Computed longitudinal speed of sound, volume per atom and Poisson's ratio for elemental crystals

The table lists the longitudinal speed of sound, volume per atom and Poisson's ratio of 16 elemental crystals. All values come from calculations with GFN1-xTB in tblite 0.8.0.

```
crystal	structure	longitudinal speed of sound (km/s)	volume per atom (Å³)	Poisson's ratio
Ru	hcp	5.873	14.05	0.2236
Ag	hcp	3.928	18.91	0.3972
Sn	diamond	3.791	34.43	0.3637
Ir	fcc	4.139	15.24	0.2801
C	diamond	18.360	5.57	0.1367
Ag	fcc	3.911	18.91	0.4023
Nb	bcc	4.262	19.08	0.3382
W	bcc	5.152	17.09	0.2860
Ge	P6_3/mmc	4.736	24.35	0.3069
Ru	fcc	5.894	14.06	0.2141
Rh	fcc	5.090	14.25	0.3036
Ge	Ia-3	4.495	22.57	0.2733
Ge	Pm-3m	4.762	19.82	0.3688
Pd	fcc	3.793	15.82	0.4722
Sn	P6_3/mmc	3.825	34.46	0.3522
Ti	fcc	7.333	18.37	0.3236
```

The table places C at the top in longitudinal speed of sound with 18.360 km/s and Sn (diamond) at the bottom with 3.791 km/s. As a rule, the longitudinal speed of sound is lower where the Poisson's ratio is higher, with some exceptions. Ti runs against this trend. Its Poisson's ratio is higher than that of Ge (Ia-3) (0.3236 against 0.2733), yet its longitudinal speed of sound is higher (7.333 km/s against 4.495 km/s).